A comparison of volume per atom, formation energy and density in crystals that contain scandium

For this report, 8 crystals that contain scandium were studied. Their volume per atom, formation energy and density, as calculated with SevenNet-l3i5+D3(BJ) in SevenNet, are shown in the table. The mean atomic mass in the table is not a result of the calculations. It follows directly from the formula of each crystal.

| crystal | structure | volume per atom (Å³) | formation energy (eV/atom) | mean atomic mass (u) | density (g/cm³) |
|---|---|---|---|---|---|
| Sc2CO5 | Imm2 | 11.59 | -2.49 | 23 | 3.259 |
| ScAlN2 | P-6m2 | 11.66 | -1.51 | 25 | 3.559 |
| YSc2TiO6 | R32 | 12.12 | -3.24 | 32 | 4.419 |
| ScAlCu2O4 | P2/m | 11.31 | -2.19 | 33 | 4.826 |
| Y2Sc3AlN6 | Cm | 11.94 | -1.78 | 35 | 4.909 |
| MgSc2HfO6 | Imm2 | 11.93 | -3.28 | 39 | 5.409 |
| ScAgSe2 | R3m | 23.23 | -1.09 | 78 | 5.552 |
| La2ScAlSe6 | P4/mmm | 24.53 | -1.39 | 82 | 5.576 |

The volume per atom ranges from 11.31 Å³ for ScAlCu2O4 up to 24.53 Å³ for La2ScAlSe6. On the whole, the volume per atom tends to be larger where the mean atomic mass is higher.

ScAlCu2O4 departs from this tendency: its mean atomic mass is higher than that of ScAlN2 (33 u against 25 u), yet its volume per atom is smaller (11.31 Å³ against 11.66 Å³). Taking only the 4 crystals that contain oxygen, the mean volume per atom comes out as 11.74 Å³, compared with 17.84 Å³ for the remaining ones.